Calculated longitudinal speed of sound, formation energy and mean nearest-neighbour distance are given for 16 crystals that contain carbon. The calculations used MACE-MPA-0 and were run in MACE. Mean atomic masses in the table are derived from the formulae, not from the calculations.

```
crystal     structure  longitudinal speed of sound (km/s)  formation energy (eV/atom)  mean nearest-neighbour distance (Å)  mean atomic mass (u)
In4CN3          Pm-3m                                5.98                        0.53                               2.3504                    64
Hf3NbC4         Pm-3m                                7.04                       -0.92                               2.3066                    85
Zr2HfCN2       I4/mmm                                7.34                       -1.55                               2.2707                    67
Hf2CO            R-3m                                5.24                       -1.88                               2.2660                    96
Ta2Nb2SiC3        R3m                                6.04                       -0.53                               2.2654                    76
TiTa2SiC2        I4mm                                5.63                       -0.42                               2.2359                    77
Zr2NbCN2         I4mm                                7.83                       -1.28                               2.2301                    53
Ta2Nb3CN4        P3m1                                7.22                       -0.89                               2.2262                    71
HfTiCN          P-6m2                                6.69                       -1.24                               2.2085                    63
TaNbC            P3m1                                5.92                       -0.58                               2.1929                    95
Ta4NbW3C4          Pm                                5.50                       -0.41                               2.1514                   118
Ta2NbCN2           Pm                                5.71                       -0.72                               2.0888                    82
Ta2Al3C4     P6_3/mmc                                7.08                       -0.32                               2.0433                    55
Ta5SiC6          P31m                                5.19                       -0.24                               2.0326                    84
Ti4Cr4CN7        Amm2                                7.02                       -1.00                               2.0305                    32
SnC7            P-43m                                8.31                        1.31                               1.6831                    25
```

There is a tendency for the longitudinal speed of sound to be lower in crystals whose mean atomic mass is higher, with some exceptions. A counterexample is Hf3NbC4 against In4CN3: its mean atomic mass is higher (85 u against 64 u), but its longitudinal speed of sound of 7.04 km/s is higher than the 5.98 km/s of In4CN3. A further exception is Zr2HfCN2. Its mean atomic mass is higher than that of Ti4Cr4CN7 (67 u against 32 u), yet its longitudinal speed of sound is higher (7.34 km/s against 7.02 km/s). Not all of these crystals are known to be obtainable, and calculations of this kind cannot settle this. Some exist only on paper.